To get a feel for how such data can be read, we start from a table of 8 crystals of three elements. Their density of states near the Fermi level and elastic constant C13 were calculated with vdW-DF-C09 in SIESTA.

<table>
<tr><th>crystal</th><th>structure</th><th>DOS within 0.2 eV of the Fermi level (states/eV per atom)</th><th>C13 (GPa)</th></tr>
<tr><td>ReSnS4</td><td>P-6m2</td><td>0.393</td><td>17.3</td></tr>
<tr><td>ZrSnTe4</td><td>P-3m1</td><td>0.373</td><td>17.8</td></tr>
<tr><td>In4CuAg</td><td>I422</td><td>0.390</td><td>46.2</td></tr>
<tr><td>ZnNiBi2</td><td>P-3m1</td><td>0.420</td><td>54.7</td></tr>
<tr><td>ScZnGe</td><td>P-62m</td><td>0.790</td><td>67.4</td></tr>
<tr><td>NiAuBi2</td><td>P-3m1</td><td>0.483</td><td>72.7</td></tr>
<tr><td>NiRuBi2</td><td>P-3m1</td><td>0.701</td><td>92.4</td></tr>
<tr><td>Ni2CN</td><td>P4/mmm</td><td>0.784</td><td>228.5</td></tr>
</table>

There is a clear trend between the density of states near the Fermi level and the elastic constant C13. On the whole, the crystals with a higher density of states near the Fermi level also show a higher elastic constant C13. An exception can be found in ScZnGe and NiRuBi2. With 0.790 states/eV per atom, ScZnGe has a higher density of states near the Fermi level than NiRuBi2 with 0.701 states/eV per atom, yet its elastic constant C13 (67.4 GPa) is lower than the elastic constant C13 of NiRuBi2 (92.4 GPa).